Change in volume per atom and distance to the site's neighbours of point defects in crystals that contain vanadium

The calculations used r2SCAN in the unnamed plane-wave code and cover 15 point defects in crystals that contain vanadium. For each, the table gives the change in volume per atom and distance to the site's neighbours.

```json
[
  {"crystal": "Ta3V3B4", "crystal structure": "P2/m", "defect": "25% N", "change in volume (%)": -1.8, "mean distance to neighbours (Å)": 2.14},
  {"crystal": "Ta2V3Mn", "crystal structure": "R-3m", "defect": "25% Ti", "change in volume (%)": -0.6, "mean distance to neighbours (Å)": 2.93},
  {"crystal": "TaV4Cr", "crystal structure": "F-43m", "defect": "Mo-doped, cell of 24 atoms", "change in volume (%)": -0.5, "mean distance to neighbours (Å)": 2.90},
  {"crystal": "Ta3Nb2VC3", "crystal structure": "P3m1", "defect": "Ti-doped, cell of 36 atoms", "change in volume (%)": -0.4, "mean distance to neighbours (Å)": 2.15},
  {"crystal": "VCr2AlO6", "crystal structure": "R3", "defect": "Si-doped, cell of 40 atoms", "change in volume (%)": -0.2, "mean distance to neighbours (Å)": 1.82},
  {"crystal": "V3Ir", "crystal structure": "Pm-3n", "defect": "12.5% Pt", "change in volume (%)": 0.2, "mean distance to neighbours (Å)": 2.68},
  {"crystal": "Nb4V2C3", "crystal structure": "C2/m", "defect": "25% W", "change in volume (%)": 0.7, "mean distance to neighbours (Å)": 2.12},
  {"crystal": "V3Al2WC2", "crystal structure": "P3m1", "defect": "Mo-doped, cell of 32 atoms", "change in volume (%)": 0.8, "mean distance to neighbours (Å)": 2.10},
  {"crystal": "V5Mo", "crystal structure": "P-3m1", "defect": "Nb-doped, cell of 36 atoms", "change in volume (%)": 1.0, "mean distance to neighbours (Å)": 2.65},
  {"crystal": "V3Si", "crystal structure": "P4_2/mmc", "defect": "4.17% Ta, +1.5% biaxial strain in the (001) plane", "change in volume (%)": 1.0, "mean distance to neighbours (Å)": 2.77},
  {"crystal": "TaV4Mo", "crystal structure": "F-43m", "defect": "Nb-doped, cell of 24 atoms", "change in volume (%)": 1.6, "mean distance to neighbours (Å)": 2.54},
  {"crystal": "LuVO4", "crystal structure": "I4_1/a", "defect": "Ta-doped, cell of 24 atoms", "change in volume (%)": 1.7, "mean distance to neighbours (Å)": 1.86},
  {"crystal": "YVO4", "crystal structure": "I4_1/a", "defect": "S-doped, cell of 24 atoms", "change in volume (%)": 4.8, "mean distance to neighbours (Å)": 2.14},
  {"crystal": "TiV3O8", "crystal structure": "Cmmm", "defect": "Cl-doped, cell of 24 atoms", "change in volume (%)": 7.8, "mean distance to neighbours (Å)": 2.40},
  {"crystal": "Mg2VO4", "crystal structure": "spinel", "defect": "12.5% Cl", "change in volume (%)": 9.2, "mean distance to neighbours (Å)": 2.28}
]
```

Of all crystals listed, Mg2VO4 with 12.5% Cl has the largest change in volume per atom (9.2 %), while Ta3V3B4 with 25% N has the smallest change in volume per atom (-1.8 %). No consistent trend connects the change in volume per atom with the distance to the site's neighbours in this table. Averaged over the 5 crystals that contain oxygen, the change in volume per atom is 4.7 %, against 0.2 % for the rest.